Here we have 7 crystals of four elements. For each one, the net spin moment per atom and band gap were calculated with PW91+U in VASP. All structures had already been relaxed with PBE. The values here were calculated on those structures.

```
crystal	structure	net moment per atom (μB)	band gap (eV)
La3GdPt4Bi4	P-43m	0.59	0.000
KGdIr2Se6	P4/mmm	0.70	0.000
LaGd3Pt4Bi4	P-43m	1.75	0.000
KGdIr2S6	P4/mmm	0.68	0.000
Ba2LaFeO6	Fm-3m	0.30	0.676
Sr2LaFeO6	R-3	0.30	0.842
Ca2LaFeO6	R-3	0.30	0.881
```

Now split the table. 3 crystals contain iron. Their mean net spin moment per atom is 0.30 μB. The others average 0.93 μB. Put the net spin moment per atom next to the band gap. Where the net spin moment per atom is larger, the band gap is mostly smaller.